The following table collects the distance to the site's neighbours and maximum gap near the Fermi level for 9 point defects in crystals that contain indium. Every entry comes from a calculation with PBE in VASP 6.6.1.

```json
[
  {"crystal": "InTlTe2", "crystal structure": "I4/mcm", "defect": "Mg-doped, cell of 32 atoms", "mean distance to neighbours (Å)": 3.534, "max. gap near the Fermi level (eV)": 0.9},
  {"crystal": "In2S3", "crystal structure": "R-3c", "defect": "Cd-doped, cell of 30 atoms", "mean distance to neighbours (Å)": 2.710, "max. gap near the Fermi level (eV)": 0.3},
  {"crystal": "Al3In3SbAs5", "crystal structure": "Cm", "defect": "16.7% Zn", "mean distance to neighbours (Å)": 2.511, "max. gap near the Fermi level (eV)": 0.2},
  {"crystal": "Al2InN3", "crystal structure": "Cmc2_1", "defect": "8.33% O", "mean distance to neighbours (Å)": 2.027, "max. gap near the Fermi level (eV)": 1.3},
  {"crystal": "Ga5In3N8", "crystal structure": "P3m1", "defect": "11.1% Zn", "mean distance to neighbours (Å)": 2.029, "max. gap near the Fermi level (eV)": 0.3},
  {"crystal": "Ga4InAs4P", "crystal structure": "Cm", "defect": "25% Zn", "mean distance to neighbours (Å)": 2.440, "max. gap near the Fermi level (eV)": 0.3},
  {"crystal": "AlGaIn2P4", "crystal structure": "R3m", "defect": "6.25% Te", "mean distance to neighbours (Å)": 2.788, "max. gap near the Fermi level (eV)": 0.5},
  {"crystal": "Ga2InN3", "crystal structure": "R3", "defect": "8.33% O", "mean distance to neighbours (Å)": 2.155, "max. gap near the Fermi level (eV)": 0.3},
  {"crystal": "InBr", "crystal structure": "Cmcm", "defect": "S-doped, cell of 24 atoms", "mean distance to neighbours (Å)": 2.877, "max. gap near the Fermi level (eV)": 0.8}
]
```

The largest maximum gap near the Fermi level in the table belongs to Al2InN3 with 8.33% O (1.3 eV). The smallest belongs to Al3In3SbAs5 with 16.7% Zn (0.2 eV). Comparing maximum gap near the Fermi level with distance to the site's neighbours, we find no clear relation between the two in this table. Among the crystals, 4 contain gallium. Their maximum gap near the Fermi level averages 0.3 eV, and that of the other crystals averages 0.7 eV.